This table lists the band gap and net spin moment per atom of 13 crystals of three elements, which I calculated with HSEsol in VASP 6.6.1. The geometries were relaxed with r2SCAN in a separate step before I ran these calculations.

| crystal | structure | band gap (eV) | net moment per atom (μB) |
|---|---|---|---|
| VSn3O8 | Immm | 3.0 | 0.1 |
| Y3TiO6 | P-62m | 0.0 | 0.1 |
| Sc3TiO6 | P-62m | 0.0 | 0.1 |
| TiTaO4 | Cmmm | 0.0 | 0.2 |
| HfVO4 | Pc | 2.4 | 0.2 |
| Fe3SO6 | R3 | 0.0 | 0.4 |
| CrPO4 | Cmcm | 3.4 | 0.5 |
| ZrVN2 | P4/mmm | 0.0 | 0.5 |
| MnWO4 | P2/c | 2.6 | 0.8 |
| Sr2MnO3 | C2/c | 2.3 | 0.8 |
| Fe2TeO6 | P4_2/mnm | 2.2 | 1.1 |
| Mn3TeO6 | R-3 | 1.9 | 1.5 |
| Mn3MoO6 | R-3 | 1.2 | 1.5 |

Averaged over the 3 crystals that contain titanium, the band gap is 0.0 eV. For the rest it is 1.9 eV. The band gap and the net spin moment per atom appear unrelated in this set of crystals.